Maximum zone-centre phonon frequency without LO shift and Poisson's ratio across crystals of two elements, calculated values

Below are the maximum zone-centre phonon frequency without LO shift and Poisson's ratio for 12 crystals of two elements. All values come from PBEsol calculations that I ran in the unnamed code.

| crystal | max. phonon at Γ, no LO shift (cm⁻¹) | Poisson's ratio |
|---|---|---|
| AgMo (Cmmm) | 211 | 0.3697 |
| Cu7Rh (Fm-3m) | 283 | 0.3555 |
| Li5Zr2 (R-3m) | 407 | 0.2843 |
| Al3Co (P6_3/mmc) | 401 | 0.2822 |
| Ir3Si2 (P-3m1) | 388 | 0.3150 |
| TaB2 (P6_3/mmc) | 895 | 0.1778 |
| IrMo7 (Pm-3) | 283 | 0.3094 |
| Ti6Ta (I4/mmm) | 229 | 0.3997 |
| Ti3Ru (Cmcm) | 308 | 0.3343 |
| TaMo2 (I4/mmm) | 276 | 0.3043 |
| Ge7C (Pmn2_1) | 551 | 0.2386 |
| Pd8Mo (I4/mmm) | 220 | 0.3384 |

Of all entries, TaB2 shows the highest maximum zone-centre phonon frequency without LO shift (895 cm⁻¹), while AgMo shows the lowest maximum zone-centre phonon frequency without LO shift (211 cm⁻¹). Crystals with a higher maximum zone-centre phonon frequency without LO shift tend to have a lower Poisson's ratio, though not in every case. One exception is Ti3Ru: its maximum zone-centre phonon frequency without LO shift is higher than that of TaMo2 (308 cm⁻¹ against 276 cm⁻¹), yet its Poisson's ratio is higher (0.3343 against 0.3043). The 4 crystals that contain molybdenum have a mean maximum zone-centre phonon frequency without LO shift of 248 cm⁻¹. For the others the mean is 433 cm⁻¹.